## Distance to the site's neighbours, substitution energy and change in volume per atom of selenium-doped crystals from calculation

For 15 selenium-doped crystals, the distance to the site's neighbours, substitution energy and change in volume per atom given below were calculated with PET-OMat-S using UPET.

```
crystal	crystal structure	defect	mean distance to neighbours (Å)	substitution energy (eV)	change in volume (%)
Mg2AsH	P4/mmm	Se-doped, cell of 32 atoms	2.88	-0.5	0.87
GaInSbAs	P3m1	Se-doped, cell of 36 atoms	2.72	-0.5	-0.34
GaIn3As2P2	R3m	Se-doped, cell of 32 atoms	2.71	-0.3	0.84
Al5InSb6	Pm	Se-doped, cell of 24 atoms	2.69	-0.3	-1.15
CdSiP2	I-42d	Se-doped, cell of 40 atoms	2.68	2.0	0.38
Al3Sb2P	I-4m2	Se-doped, cell of 30 atoms	2.66	-0.1	1.11
Al5GaAs6	Pmm2	Se-doped, cell of 48 atoms	2.59	-0.3	0.21
Zr3Hf3C2N2	Pm	Se-doped, cell of 30 atoms	2.54	3.2	3.92
Na2Re2AsP	P4mm	Se-doped, +3% biaxial strain in the (001) plane, cell of 24 atoms	2.52	0.7	0.62
LiCl	Immm	Se-doped, +1.5% biaxial strain in the (110) plane, cell of 54 atoms	2.48	3.0	1.57
In2FeS4	spinel	Se-doped, cell of 28 atoms	2.45	0.2	0.94
Mg3BN3	P6_3/mmc	Se-doped, cell of 56 atoms	2.44	0.9	3.41
Al2Ga2PN3	P3m1	Se-doped, cell of 32 atoms	2.39	0.1	1.34
ZnGaNO	Pca2_1	Se-doped, cell of 32 atoms	2.39	1.6	5.07
GeO2	Pbcn	Se-doped, cell of 24 atoms	2.03	4.2	3.38
```

Crystals with a higher substitution energy mostly have a smaller distance to the site's neighbours. The tendency does not hold for Se-doped Zr3Hf3C2N2 and Se-doped Al2Ga2PN3. Although Se-doped Zr3Hf3C2N2 has the higher substitution energy, 3.2 eV compared with 0.1 eV, its distance to the site's neighbours of 2.54 Å is larger than the 2.39 Å of Se-doped Al2Ga2PN3. Averaged over the 5 crystals that contain arsenic, the substitution energy is -0.2 eV. For the remaining crystals the mean is 1.5 eV. Defect energies are given for neutral defects, with atoms exchanged with the pure elements.